Table 1 gives calculated values of band gap and effective hole mass for 11 crystals that contain oxygen. The calculations used PBE and were run in FLEUR MaX-R8.1. The geometries used here come from an earlier relaxation with PBEsol.

```
crystal    structure  band gap (eV)  hole mass (mₑ)
GeSb2O6        P-31m           1.53             0.6
TaAlPb2O6      Fm-3m           2.73             0.4
Ca2ZrTiO6     P4/mmm           1.69             1.5
Ca4SO3         Pm-3m           2.85             0.7
MgRh2O4       spinel           1.16             2.8
ZrTiPb2O6       I4/m           2.09             0.7
HfO2          rutile           4.00             2.5
HfTiO4          R-3m           1.54             0.6
TiSnPb2O6      Fm-3m           2.65             0.5
LiNbO2      P6_3/mmc           1.68             0.6
LuGa2InO6      P-3m1           1.80             2.6
```

- Knowing the effective hole mass of a crystal in this table says little about its band gap.
- MgRh2O4 shows the largest effective hole mass in the table, with 2.8 mₑ. TaAlPb2O6 lies at the other end, with 0.4 mₑ.
- The mean effective hole mass is 0.5 mₑ over the 3 crystals that contain lead. Over all other crystals it is 1.5 mₑ.